# Calculated minimum optical phonon frequency and formation energy of crystals of space group Pm that contain sulfur

The table lists 12 crystals of space group Pm that contain sulfur with their minimum optical phonon frequency and formation energy. We calculate all values with PBE+D3(BJ) in the unnamed code.

| crystal | min. optical phonon at Γ (cm⁻¹) | formation energy (eV/atom) |
|---|---|---|
| CrMoSO5 | 41.1 | -1.5088 |
| Zr2TeSeS2 | 75.2 | -1.3902 |
| ZrPtSe2S2 | 89.9 | -0.8947 |
| WMo3Se3S5 | 30.4 | -0.8700 |
| WMoSe2S2 | 123.1 | -0.8008 |
| TiSnSe2S2 | 65.0 | -0.7938 |
| WSeS | 27.1 | -0.7561 |
| TiSnSe3S | 51.6 | -0.7389 |
| ReMoS4 | 133.1 | -0.7215 |
| GaIn3Se3S | 43.6 | -0.5195 |
| PtSnSe2S2 | 91.3 | -0.4451 |
| GeSnSe2S2 | 73.8 | -0.3218 |

In this table the minimum optical phonon frequency and the formation energy show no clear relation.